# Computed net spin moments per atom for crystals of the CsCl type

Below are 12 crystals of the CsCl type. Their net spin moments per atom were calculated with PBEsol. The program was FLEUR. Note the difference between the columns. The mean atomic mass follows from the formula, not from the calculations.

```
crystal	mean atomic mass (u)	net moment per atom (μB)
GdZn	111	3.7
GdCu	110	3.6
DyMg	93	2.4
FeCo	57	2.2
FeNi	57	1.7
FePd	81	1.7
CoNi	59	1.1
FeW	120	0.9
CoCu	61	0.7
CoSi	44	0.2
HfCu	121	0.1
MnGa	62	0.0
```

GdZn has the largest net spin moment per atom, with 3.7 μB. MnGa has the smallest, with 0.0 μB. In this table the net spin moment per atom and the mean atomic mass show no clear relation.